# Calculated maximum zone-centre phonon frequency without LO shift and Poisson's ratio for crystals of two elements

The table below lists maximum zone-centre phonon frequency without LO shift and Poisson's ratio for 9 crystals of two elements. All values are calculated, using PBEsol in VASP.

| crystal | max. phonon at Γ, no LO shift (cm⁻¹) | Poisson's ratio |
|---|---|---|
| Zn3Sn (Cu3Au type) | 155 | 0.442 |
| Al3Sn (Cmmm) | 254 | 0.423 |
| PdSi (P2_13) | 280 | 0.421 |
| CsCl (P6_3/mmc) | 108 | 0.393 |
| AlAs (P4_2/mnm) | 374 | 0.336 |
| TaNi (P4/nmm) | 227 | 0.334 |
| ScPt2 (cubic Laves) | 269 | 0.300 |
| Si3Pb (Fmm2) | 460 | 0.295 |
| Si11Sn (P-4m2) | 495 | 0.236 |

Of all these crystals, Si11Sn has the highest maximum zone-centre phonon frequency without LO shift and CsCl the lowest. The values are 495 cm⁻¹ and 108 cm⁻¹. Maximum zone-centre phonon frequency without LO shift and Poisson's ratio tend to go opposite ways. Where the maximum zone-centre phonon frequency without LO shift is higher, the Poisson's ratio is usually lower.

PdSi and TaNi go against this. PdSi has the higher maximum zone-centre phonon frequency without LO shift of the two (280 cm⁻¹ against 227 cm⁻¹), but its Poisson's ratio is higher: 0.421 against 0.334. The 3 crystals that contain silicon have a mean maximum zone-centre phonon frequency without LO shift of 412 cm⁻¹. The others average 231 cm⁻¹.